Density of states near the Fermi level and work function of films with (001) faces

The table below lists the density of states near the Fermi level and work function of 10 films with (001) faces, all calculated with LDA in GPAW 26.7.0. We start from structures that had already been relaxed with r2SCAN.

```json
[
  {"crystal": "Sr(001)", "crystal structure": "bcc", "film": "11.7 Å", "DOS within 0.2 eV of the Fermi level (states/eV per atom)": 1.5, "work function (eV)": 2.63},
  {"crystal": "TiIrSi2(001)", "crystal structure": "P2_1/m", "film": "18.1 Å", "DOS within 0.2 eV of the Fermi level (states/eV per atom)": 0.5, "work function (eV)": 5.06},
  {"crystal": "MgAl2Cu(001)", "crystal structure": "Cmcm", "film": "14.1 Å", "DOS within 0.2 eV of the Fermi level (states/eV per atom)": 0.4, "work function (eV)": 4.43},
  {"crystal": "MgZn2(001)", "crystal structure": "C2/c", "film": "12.1 Å", "DOS within 0.2 eV of the Fermi level (states/eV per atom)": 0.3, "work function (eV)": 3.99},
  {"crystal": "Hf2NbC3(001)", "crystal structure": "I4/mmm", "film": "20.4 Å", "DOS within 0.2 eV of the Fermi level (states/eV per atom)": 0.2, "work function (eV)": 3.90},
  {"crystal": "YC2(001)", "crystal structure": "I4/mmm", "film": "15.4 Å", "DOS within 0.2 eV of the Fermi level (states/eV per atom)": 0.3, "work function (eV)": 4.68},
  {"crystal": "LuBi(001)", "crystal structure": "rock salt", "film": "15.3 Å", "DOS within 0.2 eV of the Fermi level (states/eV per atom)": 0.1, "work function (eV)": 4.25},
  {"crystal": "Cd(001)", "crystal structure": "I4/mmm", "film": "13.0 Å", "DOS within 0.2 eV of the Fermi level (states/eV per atom)": 0.4, "work function (eV)": 4.17},
  {"crystal": "HfTa2Si6(001)", "crystal structure": "C222", "film": "19.9 Å", "DOS within 0.2 eV of the Fermi level (states/eV per atom)": 0.4, "work function (eV)": 4.40},
  {"crystal": "NiSi(001)", "crystal structure": "P2_13", "film": "8.9 Å", "DOS within 0.2 eV of the Fermi level (states/eV per atom)": 0.3, "work function (eV)": 4.96}
]
```

The density of states near the Fermi level does not follow the work function in any obvious way here.